We calculated the density and c-axis Drude plasma energy of 10 crystals that contain molybdenum with r2SCAN in the unnamed plane-wave code. The results are collected in the table below.

| crystal | density (g/cm³) | c-axis Drude plasma energy (eV) |
|---|---|---|
| Mo2N (rutile) | 9.221 | 4.903 |
| TaMoN (R3m) | 12.727 | 4.490 |
| Ta2WMo3 (P4/mmm) | 14.101 | 6.781 |
| WMo2 (P4/mmm) | 13.226 | 7.609 |
| Mo2GeC (P-6m2) | 8.884 | 5.079 |
| AlRu2Mo3 (P4/mmm) | 9.711 | 3.528 |
| TiVMoC2 (R3m) | 6.536 | 4.286 |
| AgMo (P4/nmm) | 10.132 | 5.341 |
| Ti2NiMo (P4/mmm) | 7.134 | 3.974 |
| WMoSiB (P3m1) | 10.203 | 5.403 |

- Ta2WMo3 has the highest density, 14.101 g/cm³. TiVMoC2 has the lowest, 6.536 g/cm³.
- The density and the c-axis Drude plasma energy tend to rise together: a higher density usually goes with a higher c-axis Drude plasma energy.
- The tendency does not hold for TaMoN and Mo2GeC. For TaMoN, the density is 12.727 g/cm³ and the c-axis Drude plasma energy is 4.490 eV. For Mo2GeC, they are 8.884 g/cm³ and 5.079 eV. So TaMoN has the higher density but the lower c-axis Drude plasma energy.
- The 3 crystals that contain tungsten have a mean density of 12.510 g/cm³. The mean for the other crystals is 9.192 g/cm³.